### Formation energy, volume per atom and lattice parameter b for crystals of space group Pm

The table below lists the formation energy, volume per atom and lattice parameter b of 8 crystals of space group Pm, calculated with MS-PBEl in VASP 6.6.1.

| crystal | formation energy (eV/atom) | volume per atom (Å³) | b (Å) |
|---|---|---|---|
| HfTiMo2N2 | -0.786 | 12.72 | 3.00 |
| Ta2NbCN2 | -0.784 | 11.67 | 2.92 |
| Ta2VCN2 | -0.673 | 10.91 | 2.85 |
| Ta2WCN2 | -0.506 | 11.32 | 2.89 |
| Ta2RuCN2 | -0.113 | 11.44 | 2.92 |
| Si5Ge7 | 0.019 | 21.74 | 3.94 |
| Si5Sn7 | 0.169 | 28.22 | 4.28 |
| Si5C7 | 0.500 | 9.39 | 2.69 |

- The volume per atom ranges from 9.39 Å³ for Si5C7 to 28.22 Å³ for Si5Sn7.
- There is a general tendency for the volume per atom to be larger in crystals whose lattice parameter b is larger, with some departures.
- The 5 crystals that contain carbon have a mean volume per atom of 10.95 Å³, against 20.89 Å³ for the others.

As a caveat, the calculations do not demonstrate that all of these crystals can be produced. Some of them have so far been described only on paper.